### Calculated minimum direct gap and effective electron mass of crystals of three elements

Below are the minimum direct gap and effective electron mass of 6 crystals of three elements. All values come from calculations with RPBE+D3 in PySCF. Structures used here come from an earlier relaxation with PBEsol.

```
crystal   structure  minimum direct gap (eV)  electron mass (mₑ)
AlBN2         P-4m2                     3.13                0.42
Sr3PCl3       Pm-3m                     2.02                0.47
Sr3AsCl3      Pm-3m                     1.95                0.44
Sr3SbCl3      Pm-3m                     1.89                0.42
Sr3NCl3       Pm-3m                     1.48                0.50
InAlN2         P3m1                     1.09                0.16
```

Between the effective electron mass and the minimum direct gap, no clear relation can be seen in these results. Among these crystals, AlBN2 has the largest minimum direct gap, at 3.13 eV, while InAlN2 has the smallest, at 1.09 eV.